The 7 crystals that contain lanthanum in the table below were treated with revPBE in Quantum ESPRESSO, and their calculated band gaps are listed. All calculations were carried out on structures relaxed beforehand with PBEsol. The column for mean atomic mass requires no calculation, since it is fixed by the formula of each crystal.

```
crystal,mean atomic mass (u),band gap (eV)
LaGaInPd (Cmmm),107.5,0.000
La2Al3Ga3Pd4 (P6/mmm),82.8,0.000
LaMn2Ni3 (P6/mmm),70.8,0.000
LaTaO4 (Cmc2_1),64.0,3.509
LaAl2BiO6 (R32),49.8,2.840
LaCrO3 (R-3c),47.8,1.500
LaScAl2O6 (R32),33.4,3.812
```

Crystals that contain oxygen, of which there are 4, show a mean band gap of 2.915 eV, against 0.000 eV for the rest of the table. In general, the band gap tends to be smaller where the mean atomic mass is higher. The comparison of LaTaO4 with LaCrO3 runs counter to this trend. Although LaTaO4 has the higher mean atomic mass of the two (64.0 u against 47.8 u), its band gap is larger (3.509 eV against 1.500 eV). Calculations with revPBE usually give band gaps smaller than the measured ones, and the values here should be read with this in mind.